### Table of density and mean nearest-neighbour distance, crystals that contain nitrogen

Calculations with r2SCAN in VASP gave density and mean nearest-neighbour distance for 9 crystals that contain nitrogen. The results are listed below.

```
crystal      structure  density (g/cm³)  mean nearest-neighbour distance (Å)
Al2B4PN5          P3m1            3.191                               1.6622
YSc2N3           P-3m1            4.883                               2.3069
Al2Ga4As3N3       P3m1            5.070                               2.0965
Ti4ZnPbN2        P-6m2            7.260                               2.2977
ZrTaN2            C2/m           11.044                               2.2214
HfNbN2              C2           11.121                               2.1829
AlW2N3           P-6m2           12.293                               2.1531
Hf6C5N           P-3m1           12.877                               2.2824
W3PN2              R32           14.163                               2.1855
```

No clear link between the density and the mean nearest-neighbour distance appears here. YSc2N3 has the largest mean nearest-neighbour distance in the table, 2.3069 Å. The smallest mean nearest-neighbour distance belongs to Al2B4PN5, with 1.6622 Å.